Crystals of space group P-3m1 that contain oxygen compared by band gaps

For 7 crystals of space group P-3m1 that contain oxygen, the band gaps given here were calculated with PW91, using GPAW 26.7.0. All structures used here were previously relaxed with PBE. The mean atomic mass is included for reference. It is derived from the composition, not calculated.

\begin{tabular}{lrr}
\hline
crystal & mean atomic mass (u) & band gap (eV) \\
\hline
BaSr2MgSi2O8 & 37.2 & 4.834 \\
LuYAl2O6 & 41.4 & 3.510 \\
BaSr2MgGe2O8 & 43.6 & 3.762 \\
ScInCu2O4 & 43.9 & 0.636 \\
BaSr2MgSn2O8 & 50.2 & 2.210 \\
Au2PtSnO4 & 96.5 & 0.000 \\
Lu2O3 & 79.6 & 3.680 \\
\hline
\end{tabular}

At the upper end of the band gap values stands BaSr2MgSi2O8, with 4.834 eV. At the lower end stands Au2PtSnO4, with 0.000 eV. In general, a higher mean atomic mass goes together with a smaller band gap in this set, although the relation is not strict. An exception is Lu2O3 compared with ScInCu2O4: its mean atomic mass is higher, 79.6 u against 43.9 u, yet its band gap, 3.680 eV, is larger than the 0.636 eV of ScInCu2O4. The band gap decreases monotonically through the series BaSr2MgSi2O8 4.834 eV, BaSr2MgGe2O8 3.762 eV, BaSr2MgSn2O8 2.210 eV, in which one element descends its group. A similar mean atomic mass does not imply a similar band gap: BaSr2MgGe2O8 and ScInCu2O4, at 43.6 u and 43.9 u, have band gap values of 3.762 eV and 0.636 eV.